r2SCAN calculations in VASP 6.6.1 give the formation energies shown below for 11 crystals that contain indium. The column of mean atomic mass needs no calculation, since the formula fixes it.

| crystal | formation energy (eV/atom) | mean atomic mass (u) |
|---|---|---|
| Ba2InSbO6 (Fm-3m) | −2.46 | 60.7 |
| GaIn3 (Cmmm) | 0.07 | 103.5 |
| In4CuAg (I422) | −0.01 | 105.1 |
| LiIn (R-3m) | −0.23 | 60.9 |
| In6Ni2CuAg3Au3 (R3) | −0.08 | 119.0 |
| GaIn2SbP2 (Imm2) | −0.33 | 80.5 |
| In2Cd3Ag3 (Fmmm) | 0.01 | 111.3 |
| Ga3In3Sb2As2P2 (Pmm2) | −0.30 | 84.1 |
| AlIn3As4 (Cc) | −0.44 | 83.9 |
| ZnIn2GeO6 (P4/mmm) | −1.18 | 46.4 |
| In2CuBiSe2 (I-4m2) | −0.33 | 110.0 |

A higher formation energy mostly goes with a higher mean atomic mass. One case against the tendency is GaIn3 versus In6Ni2CuAg3Au3: formation energy 0.07 eV/atom against −0.08 eV/atom, but mean atomic mass 103.5 u against 119.0 u, so the mean atomic mass of GaIn3 is lower. LiIn is another exception: its formation energy is higher than that of In2CuBiSe2 (−0.23 eV/atom against −0.33 eV/atom), yet its mean atomic mass is lower (60.9 u against 110.0 u). The formation energy spans from −2.46 eV/atom for Ba2InSbO6 to 0.07 eV/atom for GaIn3. For the 3 entries that contain antimony, the mean formation energy comes to −1.03 eV/atom, compared with −0.27 eV/atom for the rest.